Calculations with LDA, performed in FLEUR, provide the net spin moment per atom and Fermi velocity of the 14 crystals of two elements tabulated below. The underlying structures are those obtained from an earlier relaxation with PBEsol.

```
crystal    structure  net moment per atom (μB)  mean Fermi velocity (×10⁵ m/s)
EuCd            R-3m                      3.64                             2.6
EuSe       rock salt                      3.46                             1.6
EuS        rock salt                      3.44                             1.6
FeCo3           Pmmm                      1.72                             2.5
Co3Au     Cu3Au type                      1.21                             3.3
MnGa          P4/mmm                      1.16                             4.8
FeNi3           Pmmm                      1.06                             2.6
Co3Ir           Pmm2                      1.03                             2.5
CrGe     zinc blende                      1.02                             1.5
FePd3           Cmmm                      1.00                             3.0
CoNi3           R-3m                      0.84                             2.9
CrN        rock salt                      0.69                             3.2
TiCo          P4/nmm                      0.35                             1.6
NiAu            R-3m                      0.18                             2.8
```

No clear relation between Fermi velocity and net spin moment per atom can be seen in this table. The crystals MnGa and CrGe mark the two ends of the range in Fermi velocity, with 4.8 ×10⁵ m/s and 1.5 ×10⁵ m/s, respectively.